### Comparing defect formation energy and maximum gap near the Fermi level across point defects in crystals that contain bromine

We use GPAW with PBEsol to calculate the defect formation energy and maximum gap near the Fermi level of 11 point defects in crystals that contain bromine. The table shows the results.

```
crystal       crystal structure                                                                    defect  defect formation energy (eV)  max. gap near the Fermi level (eV)
Rb2IBr                   P4/mmm                                        Br-on-I antisite, cell of 32 atoms                          −0.5                                 3.9
CsGeIBr2                   Amm2                                        Br-on-I antisite, cell of 30 atoms                          −0.4                                 0.5
Li3Ag3BrCl5                P3m1                                Ag vacancy (site 2 of 3), cell of 35 atoms                           0.2                                 1.6
Cs2Ge2Br3Cl3                 Cm                         Br-on-Cl antisite (1-fold site), cell of 30 atoms                           0.3                                 0.7
RbBr                  rock salt                                              Rb vacancy, cell of 31 atoms                           1.1                                 4.3
Sb4AsTe4Br                    –                         Te vacancy (site 1 of 4), sheet, cell of 19 atoms                           1.3                                 0.2
MgSn2Br6                  P-31m                                              Sn vacancy, cell of 26 atoms                           1.9                                 1.3
Na4Br3Cl                 P4/mmm  Xe interstitial, +1% biaxial strain in the (001) plane, cell of 33 atoms                           2.5                                 3.6
Cs2Ge2I3Br3                  Cm                               Br vacancy (next to 1 Ge), cell of 29 atoms                           2.8                                 0.3
Cs2Mg2I3Br3               P-6m2                                Cs vacancy (site 1 of 2), cell of 29 atoms                           4.3                                 3.7
Na5BrCl4                   R-3m                                Cl vacancy (site 1 of 2), cell of 29 atoms                           4.5                                 2.8
```

The largest maximum gap near the Fermi level we find is that of the Rb vacancy in RbBr, 4.3 eV, and the smallest maximum gap near the Fermi level is that of the Te vacancy in Sb4AsTe4Br, 0.2 eV. For this set of crystals, knowing the maximum gap near the Fermi level tells us little about the defect formation energy. For the maximum gap near the Fermi level, we find a mean of 0.5 eV among the 3 crystals that contain germanium and a mean of 2.7 eV among the others.

The defects are neutral, and their energies are for atoms exchanged with the pure elements.